### Computed volume per atom, net spin moment per atom and lattice parameter c of selected crystals of space group Pnma that contain arsenic

In the table, calculated values of the volume per atom, net spin moment per atom and lattice parameter c are given for 7 crystals of space group Pnma that contain arsenic. The calculations were performed with the unnamed code at the PBE level. Unlike the other quantities, the mean atomic mass follows from the composition alone and was not obtained from the calculations.

| crystal | volume per atom (Å³) | mean atomic mass (u) | net moment per atom (μB) | c (Å) |
|---|---|---|---|---|
| CrAs | 15.9 | 63.5 | 1.21 | 6.27 |
| MnCuAs | 14.7 | 64.5 | 1.20 | 7.59 |
| CoAs | 13.5 | 66.9 | 0.13 | 5.86 |
| NaMnAsO4 | 13.2 | 31.0 | 0.71 | 5.23 |
| NaFeAsO4 | 12.7 | 31.1 | 0.57 | 5.21 |
| LiMnAsO4 | 12.0 | 28.7 | 0.71 | 4.97 |
| LiFeAsO4 | 11.5 | 28.8 | 0.57 | 4.93 |

The lattice parameter c ranges from 4.93 Å for LiFeAsO4 to 7.59 Å for MnCuAs. A tendency is observed for the lattice parameter c to be larger where the volume per atom is larger. A departure from this tendency is seen for CrAs and MnCuAs. Although the volume per atom of CrAs (15.9 Å³) is larger than that of MnCuAs (14.7 Å³), its lattice parameter c is smaller, at 6.27 Å against 7.59 Å. When the crystals are divided according to whether they contain oxygen, mean lattice parameters c of 5.08 Å (for the 4 that do) and 6.57 Å (for the others) are found. Whether all of these crystals can be made is not shown by calculations of this kind, and some of them exist only on paper.